## Computed maximum zone-centre phonon frequency without LO shift, volume per atom and effective electron mass of crystals of space group I4mm

The table below lists the maximum zone-centre phonon frequency without LO shift, volume per atom and effective electron mass of 8 crystals of space group I4mm, all calculated with PBE in the unnamed plane-wave code.

```
crystal     max. phonon at Γ, no LO shift (cm⁻¹)  volume per atom (Å³)  electron mass (mₑ)
ZrSnPb2O6                                  751.6                14.548                0.33
WSnO5                                      989.6                19.021                1.00
HfWO5                                     1001.9                19.608                0.46
ZrWO5                                      991.3                19.831                0.45
Li3AgBrCl3                                 288.2                20.438                0.40
Ca4BiPO                                    353.0                24.771                0.26
Ca4BiAsO                                   335.9                25.285                0.25
Ca4BiSbO                                   302.1                26.542                0.23
```

Crystals with a larger effective electron mass mostly have a higher maximum zone-centre phonon frequency without LO shift as well, although the trend is not strict. The tendency does not hold for Li3AgBrCl3 and Ca4BiPO. Although the effective electron mass of Li3AgBrCl3 is larger (0.40 mₑ against 0.26 mₑ), its maximum zone-centre phonon frequency without LO shift is lower than that of Ca4BiPO (288.2 cm⁻¹ against 353.0 cm⁻¹). HfWO5 shows the highest maximum zone-centre phonon frequency without LO shift in this set, 1001.9 cm⁻¹, and Li3AgBrCl3 the lowest, 288.2 cm⁻¹.

Not every crystal here is necessarily one that can be made. Calculations of this kind do not settle that question, and some entries exist only on paper.